# Crystals that contain gallium: minimum direct gaps from calculation

Using HSEsol as implemented in VASP 6.6.1, we computed the minimum direct gaps of 18 crystals that contain gallium, and the table shows them side by side. These calculations start from structures that had already been relaxed with PBEsol. No calculation is behind the mean atomic mass. The formula of each crystal determines it.

| crystal | mean atomic mass (u) | minimum direct gap (eV) |
|---|---|---|
| AlGaO3 (R-3) | 28.94 | 6.0 |
| Sc2AlGaN4 (P3m1) | 30.33 | 4.0 |
| Al2GaInO6 (P-6m2) | 33.45 | 3.6 |
| Sc2GaN3 (P-3m1) | 33.61 | 3.2 |
| ScGaN2 (P3m1) | 35.67 | 3.5 |
| Sc2GaInS6 (R3) | 46.68 | 2.0 |
| AlGa3AsP3 (R3m) | 50.50 | 1.9 |
| Al3Ga2As3P2 (Imm2) | 50.71 | 2.0 |
| GaInN2 (R3m) | 53.14 | 1.2 |
| Ga3AsP2 (P3m1) | 57.67 | 2.1 |
| GaIn2BiO6 (R3) | 60.43 | 3.5 |
| Lu2GaInO6 (P-6m2) | 63.05 | 4.1 |
| Al3Ga4As7 (R3m) | 63.16 | 1.6 |
| Ga5As3P2 (R3m) | 63.53 | 1.7 |
| Al4Ga4Sb3As5 (Pm) | 70.42 | 0.9 |
| Ga3Sb2As (Imm2) | 87.94 | 0.7 |
| GaIn3As4 (P-4m2) | 89.23 | 0.4 |
| AlGaInSb3 (P3m1) | 96.13 | 0.5 |

At the top stands AlGaO3, whose minimum direct gap of 6.0 eV is the largest in the table. At the other end lies GaIn3As4, at 0.4 eV. Where the mean atomic mass is higher, the minimum direct gap is usually smaller.

One pair that goes against it is Lu2GaInO6 and Sc2GaInS6. Although Lu2GaInO6 has the higher mean atomic mass, 63.05 u compared with 46.68 u, its minimum direct gap of 4.1 eV is larger than the 2.0 eV of Sc2GaInS6. A mean minimum direct gap of 4.3 eV for the 4 crystals that contain oxygen stands against 1.8 eV for all the others.